### Notes on density of states near the Fermi level, surface energy and work function in films with (10-10) faces

Table of density of states near the Fermi level, surface energy and work function, calculated with PBE in VASP, covering 10 films with (10-10) faces.

```
crystal	crystal structure	film	DOS within 0.2 eV of the Fermi level (states/eV per atom)	surface energy (J/m²)	work function (eV)
NiS(10-10)	NiAs type	12.0 Å	0.7	0.446	5.38
MnCrSe2(10-10)	P-3m1	9.9 Å	0.6	0.517	4.64
NiAs(10-10)	NiAs type	9.5 Å	0.7	0.796	4.84
TiAl3Ni2(10-10)	P-3m1	4.8 Å	0.9	1.432	4.41
AlNi(10-10)	R-3m	5.5 Å	0.8	1.620	4.35
NiPdSi(10-10)	P-62m	5.3 Å	0.4	1.697	4.66
NbN(10-10)	NiAs type	5.2 Å	0.8	2.108	3.52
Sc2VN3(10-10)	P-3m1	13.3 Å	0.4	2.289	2.96
ZrHf2Ta3N6(10-10)	P-62m	9.2 Å	0.5	2.371	4.07
V2AlC(10-10)	P6_3/mmc	7.6 Å	0.9	3.040	4.01
```

The work function broadly runs against the surface energy: a higher surface energy usually comes with a smaller work function. Compare NiPdSi(10-10) with TiAl3Ni2(10-10): NiPdSi(10-10) has the higher surface energy (1.697 J/m² against 1.432 J/m²) but the larger work function (4.66 eV against 4.41 eV). Averaged over the 3 crystals that contain nitrogen, the work function is 3.52 eV. The remaining crystals average 4.61 eV.